Crystals that contain zinc: longitudinal speed of sound, shear modulus, formation energy and Debye temperature

For 12 crystals that contain zinc, the longitudinal speed of sound, shear modulus, formation energy and Debye temperature were calculated with PBE using the unnamed plane-wave code, and the results are collected in the table below.

\begin{tabular}{lrrrrr}
\hline
crystal & structure & longitudinal speed of sound (km/s) & shear modulus (GPa) & formation energy (eV/atom) & elastic Debye temperature (K) \\
\hline
ZnSiN2 & P2\_1/c & 8.0 & 87 & -0.67 & 651.9 \\
Sc2ZnO4 & spinel & 7.6 & 75 & -2.90 & 603.1 \\
Mg4Zn3O7 & C2/m & 7.5 & 89 & -2.08 & 657.7 \\
ScZnGaO4 & Imma & 7.0 & 71 & -2.30 & 551.5 \\
MgZnSnO4 & Imma & 6.3 & 56 & -1.81 & 470.0 \\
SrZnO2 & Pnma & 5.4 & 50 & -2.07 & 415.4 \\
Mg7Zn & P-6m2 & 5.2 & 17 & -0.01 & 331.5 \\
Zn2NiCu & Pmmm & 4.7 & 42 & -0.16 & 321.2 \\
La4MgZn3 & Im-3m & 3.6 & 23 & -0.24 & 219.3 \\
Mg3ZnIn2 & P-62m & 3.5 & 11 & -0.04 & 185.4 \\
ZnSn3Te4 & Pm-3m & 3.5 & 25 & -0.22 & 209.5 \\
Cs2LaYZn2Te6 & C2/m & 2.3 & 8 & -1.14 & 121.7 \\
\hline
\end{tabular}

There is a general tendency for the longitudinal speed of sound to rise with the Debye temperature: a higher Debye temperature mostly goes with a higher longitudinal speed of sound. Mg4Zn3O7 and ZnSiN2 go against this tendency. The Debye temperature is higher for Mg4Zn3O7 (657.7 K) than for ZnSiN2 (651.9 K), whereas the longitudinal speed of sound of Mg4Zn3O7, 7.5 km/s, is lower than that of ZnSiN2, 8.0 km/s.